For this screening we calculated the defect formation energy and maximum shift of a host atom of 11 point defects in crystals that contain silicon using SevenNet-l3i5 as implemented in SevenNet 0.13.0, and the results are collected in the table.

| crystal | crystal structure | defect | defect formation energy (eV) | max. shift of a host atom (Å) |
|---|---|---|---|---|
| Si3GeSn2N8 | Imm2 | Si-on-Sn antisite, cell of 28 atoms | -3.0 | 0.18 |
| Si3GeSnC3 | P3m1 | Cu interstitial, cell of 33 atoms | 0.4 | 0.72 |
| LaSi | Pnma | La vacancy, cell of 31 atoms | 0.9 | 0.14 |
| Ni2Si | antifluorite | Si interstitial, cell of 25 atoms | 1.1 | 0.05 |
| OsSi | P2_13 | Si-on-Os antisite, cell of 32 atoms | 1.2 | 0.22 |
| SiGe4Sn3 | P3m1 | Sn vacancy (site 1 of 3), cell of 31 atoms | 1.4 | 0.44 |
| SiGe5N8 | I-4 | N vacancy (next to 3 Ge), cell of 27 atoms | 1.6 | 0.18 |
| TiSi2 | Fddd | Ti vacancy, +2.4% biaxial strain in the (001) plane, cell of 35 atoms | 1.7 | 0.17 |
| W2Si3Ge | Pm | Si-on-W antisite (next to 2 Ge and 8 Si), cell of 24 atoms | 3.5 | 0.11 |
| Si2SnO6 | C2 | O vacancy (site 2 of 3), cell of 35 atoms | 5.3 | 0.67 |
| TiSiO4 | F-43m | Si vacancy, cell of 23 atoms | 15.4 | 0.21 |

There is no clear link between the maximum shift of a host atom and the defect formation energy in these results.

The defects are neutral, and their energies refer to atoms exchanged with the pure elements.